Below, the band gap, ionisation energy and electron affinity of 13 films that contain gallium are shown. These values were obtained from PBE0@PBE calculations in GPAW. Relaxation of the structures was done beforehand, with PBEsol.

| crystal | crystal structure | film | band gap (eV) | ionisation energy (eV) | electron affinity (eV) |
|---|---|---|---|---|---|
| AlGaInSb2P(110) | C222_1 | 17.2 Å | 1.9 | 5.0 | 3.1 |
| GaAlN2(110) | P4/mmm | 14.5 Å | 2.7 | 5.5 | 2.8 |
| Ga3SbAs2(100) | Imm2 | 6.2 Å | 1.4 | 5.5 | 4.2 |
| GaAlAs2(010) | Pmc2_1 | 13.8 Å | 2.5 | 5.8 | 3.3 |
| Ga2AsP(11-20) | R3m | 5.9 Å | 1.5 | 5.9 | 4.4 |
| Al2GaAs2P(11-20) | P3m1 | 7.9 Å | 2.4 | 6.1 | 3.7 |
| AlGa2AsP2(010) | Cm | 5.9 Å | 1.7 | 6.2 | 4.5 |
| AlGaB2N4(010) | Cm | 7.1 Å | 4.1 | 6.5 | 2.4 |
| GaN(110) | zinc blende | 9.5 Å | 3.5 | 7.1 | 3.5 |
| AlGaInN3(001) | P2_1 | 9.8 Å | 3.5 | 7.3 | 3.9 |
| GaInO3(0001) | R-3 | 14.1 Å | 4.1 | 7.9 | 3.8 |
| GaPN2O(010) | Cm | 8.8 Å | 5.1 | 8.5 | 3.4 |
| Ga2O3(100) | C2/m | 11.9 Å | 4.7 | 8.8 | 4.1 |

- A tendency is seen between ionisation energy and band gap. Where the ionisation energy is higher, the band gap is mostly larger too.
- One exception is AlGa2AsP2(010) compared with GaAlN2(110): AlGa2AsP2(010) has the higher ionisation energy of the two (6.2 eV against 5.5 eV), yet its band gap is smaller (1.7 eV against 2.7 eV).
- Of all entries, the band gap of GaPN2O(010) is largest (5.1 eV). That of Ga3SbAs2(100) is smallest (1.4 eV).
- The crystals that contain oxygen number 3. A mean band gap of 4.6 eV is found for them, against 2.5 eV for the rest.